### Mean nearest-neighbour distance and density across a set of crystals of three elements

For this exercise we calculated the mean nearest-neighbour distance and density of 18 crystals of three elements with PET-OMat-S, using UPET, and collected the results in the table. No calculation is behind the mean atomic mass. The formula of each crystal determines it.

| crystal | mean atomic mass (u) | mean nearest-neighbour distance (Å) | density (g/cm³) |
|---|---|---|---|
| PdPtSi (P-43m) | 109.9 | 2.477 | 11.6 |
| TaAlW (P-6m2) | 130.6 | 2.698 | 12.8 |
| Ga2BAs3 (Imm2) | 62.5 | 2.234 | 5.2 |
| MgCd2O3 (P3m1) | 49.5 | 2.114 | 5.3 |
| SrAl2Si2 (P-3m1) | 39.6 | 2.669 | 2.9 |
| LaScIr4 (F-43m) | 158.8 | 2.831 | 14.5 |
| LaCeRu4 (F-43m) | 113.9 | 2.851 | 10.2 |
| LuWO4 (Cmmm) | 70.5 | 2.027 | 9.0 |
| YNiIr (Imma) | 113.3 | 2.720 | 11.3 |
| NiAuSi4 (P4/mmm) | 61.3 | 2.436 | 6.4 |
| Ni3PtSi4 (Pm) | 60.4 | 2.320 | 7.7 |
| GaCu2Ir (Heusler) | 97.3 | 2.584 | 12.2 |
| HfGe2N4 (Pm) | 54.3 | 1.884 | 6.4 |
| Na3LiS4 (P3m1) | 25.5 | 2.503 | 2.0 |
| GeSn2C7 (Imm2) | 39.4 | 1.776 | 5.5 |
| Zn5Se3S2 (I-4m2) | 62.8 | 2.418 | 4.7 |
| Li3PS4 (I-42m) | 22.5 | 2.211 | 1.9 |
| Ga2NiO4 (R3m) | 37.4 | 1.960 | 5.8 |

In most cases, the crystal with the higher mean atomic mass also has the larger mean nearest-neighbour distance. A counterexample is found in LuWO4 and Na3LiS4: 70.5 u against 25.5 u in mean atomic mass, so LuWO4 has the higher mean atomic mass, but 2.027 Å against 2.503 Å in mean nearest-neighbour distance, so its mean nearest-neighbour distance is smaller. A second exception is Ga2BAs3 compared with SrAl2Si2: the mean atomic mass of Ga2BAs3 is higher (62.5 u against 39.6 u), yet its mean nearest-neighbour distance is smaller (2.234 Å against 2.669 Å). SrAl2Si2 (39.6 u) and GeSn2C7 (39.4 u) are close in mean atomic mass, yet they stand well apart in mean nearest-neighbour distance, at 2.669 Å and 1.776 Å. The mean nearest-neighbour distance is largest for LaCeRu4, at 2.851 Å, and smallest for GeSn2C7, at 1.776 Å.